**Computed density of states near the Fermi level, mean nearest-neighbour distance and density for crystals that contain copper**

The table lists the density of states near the Fermi level, mean nearest-neighbour distance and density of 9 crystals that contain copper, calculated with PBEsol in GPAW. Mean atomic masses were taken from the chemical formulas, not from the calculations.

| crystal | structure | DOS within 0.2 eV of the Fermi level (states/eV per atom) | mean nearest-neighbour distance (Å) | density (g/cm³) | mean atomic mass (u) |
|---|---|---|---|---|---|
| AlNiCu2 | Heusler | 0.410 | 2.477 | 7.5 | 53 |
| ZnCu2 | Cmcm | 0.259 | 2.530 | 8.8 | 64 |
| ZnCu2 | I4/mmm | 0.296 | 2.536 | 8.8 | 64 |
| Cu2Rh | CdI2 type | 0.803 | 2.541 | 10.3 | 77 |
| Al3CuPtIr | P4mm | 0.317 | 2.594 | 10.8 | 89 |
| Cu3AgPt2 | Pm | 0.362 | 2.594 | 14.0 | 115 |
| LiYCu4 | F-43m | 0.614 | 2.622 | 6.6 | 58 |
| Cu5PdSn2 | Pm | 0.304 | 2.623 | 9.7 | 83 |
| In5Cu3 | Pm | 0.348 | 2.626 | 8.1 | 96 |

Cu3AgPt2 had the highest density, at 14.0 g/cm³, and LiYCu4 the lowest, at 6.6 g/cm³. The density mostly rose with the mean atomic mass across the table. An exception appeared between In5Cu3 and Cu2Rh. The mean atomic mass was 96 u for In5Cu3 and 77 u for Cu2Rh, but the density was 8.1 g/cm³ and 10.3 g/cm³, so the density of In5Cu3 was lower. Although its atoms were heavier on average, In5Cu3 had the lower density of the two. This followed from its larger volume per atom (19.60 Å³ for In5Cu3, 12.34 Å³ for Cu2Rh), since density is mean atomic mass over volume per atom.